**Calculated Poisson's ratio, Young's modulus and longitudinal speed of sound for a set of crystals that contain nitrogen**

The table lists 6 crystals that contain nitrogen. For each, the Poisson's ratio, Young's modulus and longitudinal speed of sound come from LDA calculations run in ABINIT.

| crystal | Poisson's ratio | Young's modulus (GPa) | longitudinal speed of sound (km/s) |
|---|---|---|---|
| ScAl2N3 (I-4m2) | 0.330 | 192 | 9.082 |
| GaAlN2 (R-3m) | 0.208 | 462 | 9.268 |
| LiZnN (half-Heusler) | 0.209 | 246 | 7.271 |
| ScAlN2 (R-3m) | 0.218 | 418 | 10.416 |
| Sr6BiSbN2 (Fm-3m) | 0.183 | 103 | 4.486 |
| InAlN2 (R-3m) | 0.240 | 354 | 7.753 |

The Young's modulus is highest for GaAlN2 (462 GPa) and lowest for Sr6BiSbN2 (103 GPa). Crystals with a higher longitudinal speed of sound mostly have a higher Young's modulus as well, though not without exceptions. Compare ScAl2N3 with LiZnN: longitudinal speed of sound 9.082 km/s against 7.271 km/s, Young's modulus 192 GPa against 246 GPa. The longitudinal speed of sound of ScAl2N3 is higher, and still its Young's modulus is lower.